### Computed effective hole mass, band gap and effective electron mass for crystals that contain tantalum

Listed here are effective hole mass, band gap and effective electron mass for 10 crystals that contain tantalum. The values were obtained from calculations with PBE in CP2K. The geometries used here were obtained from an earlier relaxation with PBEsol.

| crystal | structure | hole mass (mₑ) | band gap (eV) | electron mass (mₑ) |
|---|---|---|---|---|
| Li2TaAsO6 | R-3 | 2.516 | 2.7 | 0.68 |
| TaNb2PO10 | P4mm | 1.502 | 0.4 | 0.37 |
| Ca2TaBiO6 | Pmm2 | 1.160 | 1.5 | 2.27 |
| BaTa2O6 | Pbam | 1.679 | 2.9 | 2.10 |
| Ba2TaInO6 | P4/mmm | 0.620 | 0.7 | 0.46 |
| Ta2Te2Se9 | Fdd2 | 0.799 | 0.4 | 0.81 |
| Li2TaNbS6 | R3 | 0.782 | 1.0 | 0.85 |
| CsLiTaNbO6 | R3m | 1.643 | 2.6 | 1.21 |
| ScTaO4 | I4_1md | 2.054 | 3.2 | 0.90 |
| Li2TaNbO6 | P4/m | 1.718 | 2.1 | 0.46 |

At the top of the range in effective hole mass stands Li2TaAsO6 with 2.516 mₑ. At the bottom stands Ba2TaInO6 with 0.620 mₑ. In general, the band gap is larger where the effective hole mass is larger. Not all crystals follow this pattern. For TaNb2PO10, the effective hole mass is 1.502 mₑ and thus larger than the 0.782 mₑ of Li2TaNbS6, while the band gap of TaNb2PO10 (0.4 eV) is smaller than that of Li2TaNbS6 (1.0 eV). Band gaps are usually underestimated by PBE relative to measurement.